Calculated bulk modulus, minimum optical phonon frequency and Debye temperature of crystals of space group C2/m that contain aluminium

The table below gives the bulk modulus, minimum optical phonon frequency and Debye temperature of 10 crystals of space group C2/m that contain aluminium. All values were calculated with MACE-MPA-0 in MACE 0.3.16.

| crystal | bulk modulus (GPa) | min. optical phonon at Γ (cm⁻¹) | elastic Debye temperature (K) |
|---|---|---|---|
| LuAlSe3 | 48.33 | 38.4 | 172.4 |
| Zn2Al5 | 74.67 | 64.8 | 294.2 |
| AlGa2Au3O6 | 138.56 | 76.1 | 341.5 |
| AlGa2Cu3O6 | 142.11 | 85.3 | 485.7 |
| AlGa2Ag3O6 | 144.00 | 90.6 | 433.6 |
| Sc2AlIn2N5 | 183.68 | 95.1 | 621.0 |
| AlGa4N5 | 212.62 | 114.6 | 671.5 |
| TaAl6W | 161.69 | 123.2 | 509.2 |
| Al3InO6 | 144.14 | 125.8 | 638.5 |
| Ti4AlN5 | 247.68 | 146.0 | 860.2 |

In most cases, the crystals with a higher Debye temperature are also those with a higher bulk modulus. The tendency does not hold for AlGa2Cu3O6 and AlGa2Ag3O6. With 485.7 K against 433.6 K, AlGa2Cu3O6 has the higher Debye temperature, but with 142.11 GPa against 144.00 GPa, its bulk modulus is lower. If we separate the 3 crystals that contain nitrogen from the rest, their mean Debye temperature is 717.6 K, against 410.7 K for the rest.